Change in volume per atom and distance to the site's neighbours of lanthanum-doped crystals that contain nitrogen, calculated

Calculated values of change in volume per atom and distance to the site's neighbours follow for 8 lanthanum-doped crystals that contain nitrogen. Method: PBEsol. Program: unnamed code.

| crystal | crystal structure | defect | change in volume (%) | mean distance to neighbours (Å) |
|---|---|---|---|---|
| WN | WC type | La-doped, cell of 36 atoms | 4.594 | 2.4022 |
| MoN | P6_3mc | La-doped, cell of 32 atoms | 4.232 | 2.3746 |
| Hf3N4 | I-43d | La-doped, cell of 28 atoms | 4.029 | 2.4611 |
| YScInN3 | P3m1 | La-doped, cell of 36 atoms | 1.512 | 2.4477 |
| YN | rock salt | La-doped, cell of 54 atoms | 1.011 | 2.5103 |
| SrTaNO2 | C2/m | La-doped, cell of 40 atoms | -0.254 | 2.8062 |
| AcN | wurtzite | La-doped, cell of 36 atoms | -0.697 | 2.4358 |
| Ba6NO3F2 | C2/m | La-doped, cell of 36 atoms | -1.452 | 2.5529 |

The trend is negative. Crystals whose change in volume per atom is larger usually show a smaller distance to the site's neighbours. The trend fails for La-doped Hf3N4 and La-doped AcN. Of the two, La-doped Hf3N4 has the larger change in volume per atom, at 4.029 % against -0.697 %. Yet its distance to the site's neighbours of 2.4611 Å is larger than the 2.4358 Å of La-doped AcN. The distance to the site's neighbours of La-doped SrTaNO2 is the largest in the set (2.8062 Å). The distance to the site's neighbours of La-doped MoN is the smallest (2.3746 Å).